Crystals that contain germanium: volume per atom, effective hole mass and minimum direct gap

Below are 7 crystals that contain germanium with their volume per atom, effective hole mass and minimum direct gap. Each value was computed in VASP at the LDA level.

```
crystal,volume per atom (Å³),hole mass (mₑ),minimum direct gap (eV)
HfTiSiGeO8 (I-4m2),10.4,2.2,3.125
SiGeSnN4 (P2_1/m),12.8,1.7,1.924
Si2GeSnO8 (Pmmm),9.1,1.3,2.590
Si3GeO8 (C2/m),8.1,1.2,4.122
NaGe3P3 (Pmc2_1),21.4,0.5,1.328
HfGe5N8 (R-3m),10.4,0.5,1.130
Mg4GeBr4 (P-43m),28.1,0.3,0.607
```

In most cases, where the minimum direct gap is larger, the volume per atom is smaller. Not all pairs follow the trend. SiGeSnN4 has a larger minimum direct gap than HfGe5N8 (1.924 eV vs. 1.130 eV). Its volume per atom is larger, though: 12.8 Å³ vs. 10.4 Å³. Of all entries, Mg4GeBr4 shows the largest volume per atom, 28.1 Å³. At the other end is Si3GeO8, with 8.1 Å³.

Volumes from LDA are usually slightly too small. So the densities are usually slightly too high.